**Maximum atomic spin moment, band gap on the k-point mesh and formation energy across crystals of space group P-1 that contain oxygen**

VASP 6.6.1 calculations with PBE+U gave the maximum atomic spin moment, band gap on the k-point mesh and formation energy of the 11 crystals of space group P-1 that contain oxygen set out in the table. Zero stands for any gap under 0.1 eV.

| crystal | max. spin moment of an atom (μB) | gap on the k-point mesh (eV) | formation energy (eV/atom) |
|---|---|---|---|
| Sr2HfVO6 | 0.98 | 1.4 | -3.36 |
| ScNi6O8 | 1.73 | 0.0 | -1.36 |
| KLi4VO5 | 0.00 | 2.3 | -2.29 |
| K2Fe2As2O9 | 4.19 | 3.1 | -1.86 |
| VCrMoO7 | 2.88 | 2.5 | -2.23 |
| Ni3Ag5Sb2O10 | 1.78 | 0.0 | -1.03 |
| LiMnCoO3 | 3.91 | 1.2 | -1.67 |
| Cs4MnSn2O7 | 4.57 | 0.8 | -1.83 |
| NiAg3B3O7 | 1.80 | 0.9 | -1.78 |
| LiMn2Ge3O9 | 4.62 | 1.4 | -2.12 |
| Rb2Ni3Ge5O14 | 1.79 | 1.7 | -1.92 |

Where the formation energy is higher, the band gap on the k-point mesh is mostly smaller, though not in every case. K2Fe2As2O9 goes against this: its formation energy is higher than that of Sr2HfVO6 (-1.86 eV/atom against -3.36 eV/atom), yet its band gap on the k-point mesh is larger (3.1 eV against 1.4 eV). Although the formation energy of K2Fe2As2O9 (-1.86 eV/atom) is close to that of Cs4MnSn2O7 (-1.83 eV/atom), the band gap on the k-point mesh is quite different, 3.1 eV for K2Fe2As2O9 and 0.8 eV for Cs4MnSn2O7. Averaged over the 3 crystals that contain vanadium, the formation energy is -2.63 eV/atom. For the remainder the average is -1.70 eV/atom.